### Electron affinity, ionisation energy and minimum direct gap across films with (110) faces

Take 12 films with (110) faces. Their electron affinity, ionisation energy and minimum direct gap were worked out with revTPSS in VASP 6.6.1, and that is what the table shows. The geometries used here come from an earlier relaxation with PBE.

| crystal | crystal structure | film | electron affinity (eV) | ionisation energy (eV) | minimum direct gap (eV) |
|---|---|---|---|---|---|
| SiGeO4(110) | C222_1 | 15.2 Å | 4.161 | 8.31 | 4.2 |
| BaSrCl2F2(110) | Imma | 4.3 Å | 1.616 | 7.55 | 6.0 |
| BN(110) | zinc blende | 9.0 Å | 4.303 | 6.65 | 2.8 |
| LiInTe2(110) | I-42d | 13.8 Å | 3.894 | 5.69 | 1.8 |
| MgSnP2(110) | I-42d | 8.4 Å | 4.300 | 5.49 | 1.3 |
| InN(110) | zinc blende | 3.6 Å | 4.222 | 5.43 | 1.2 |
| AlAs(110) | zinc blende | 22.3 Å | 4.404 | 5.42 | 1.6 |
| InP(110) | zinc blende | 10.5 Å | 4.069 | 5.18 | 1.2 |
| PbSe(110) | rock salt | 4.4 Å | 3.128 | 4.83 | 1.9 |
| YSc2AlN4(110) | – | 10 Å, Al at the surface | 4.170 | 4.61 | 0.4 |
| YSc2In2N5(110) | I4mm | 9.4 Å | 3.372 | 3.79 | 0.4 |
| HfC(110) | zinc blende | 14.3 Å | 2.865 | 3.10 | 0.4 |

There is a tendency here: where the ionisation energy is higher, the minimum direct gap is usually larger too. Compare MgSnP2(110) with PbSe(110). The ionisation energy is higher for MgSnP2(110) (5.49 eV against 4.83 eV), but the minimum direct gap of MgSnP2(110) is smaller (1.3 eV against 1.9 eV).